The table below gives the density of states near the Fermi level, defect formation energy and maximum shift of a host atom of 10 point defects in crystals that contain molybdenum, all calculated with r2SCAN in the unnamed code.

| crystal | crystal structure | defect | DOS within 0.4 eV of the Fermi level (states/eV per atom) | defect formation energy (eV) | max. shift of a host atom (Å) |
|---|---|---|---|---|---|
| Ti3Al2Mo | P-3m1 | Ti-on-Mo antisite, cell of 54 atoms | 0.6 | 0.9 | 0.0 |
| WMoSi4C6 | P3m1 | C vacancy (site 5 of 6), cell of 47 atoms | 0.3 | 2.0 | 0.4 |
| W2MoSi4Ge2 | Fmm2 | Ge-on-Si antisite (next to 1 Ge, 3 Mo, 4 Si and 2 W), cell of 27 atoms | 0.1 | 0.6 | 0.0 |
| TaMoN2 | P-3m1 | H interstitial, cell of 33 atoms | 0.4 | 2.0 | 0.2 |
| Zr2NbMoN4 | Pmm2 | H interstitial, cell of 33 atoms | 0.3 | 0.5 | 0.1 |
| AgMo3 | P2/m | Ag-on-Mo antisite (14-fold site), cell of 24 atoms | 0.7 | -0.6 | 0.1 |
| Al2WMo5 | P-4m2 | Mo-on-Al antisite, cell of 32 atoms | 0.5 | 1.9 | 0.0 |
| V3Mo5 | Im-3m | Mo vacancy (next to 2 Mo and 6 V), cell of 31 atoms | 0.8 | 3.9 | 0.1 |
| TiMoSi2C4 | P3m1 | Si vacancy (site 2 of 2), cell of 31 atoms | 0.2 | 4.0 | 0.3 |
| WMo | Cmmm | H interstitial, cell of 33 atoms | 0.5 | 0.7 | 0.1 |

Sorting the crystals by density of states near the Fermi level leaves the maximum shift of a host atom without any clear pattern. At one end of the range stands the Mo vacancy in V3Mo5, with a density of states near the Fermi level of 0.8 states/eV per atom. At the other stands the Ge-on-Si antisite in W2MoSi4Ge2, with 0.1 states/eV per atom. Splitting the table gives a mean density of states near the Fermi level of 0.2 states/eV per atom for the 3 crystals that contain silicon and of 0.5 states/eV per atom for all others. All defects are taken as neutral, with energies referred to exchange of atoms with the pure elements.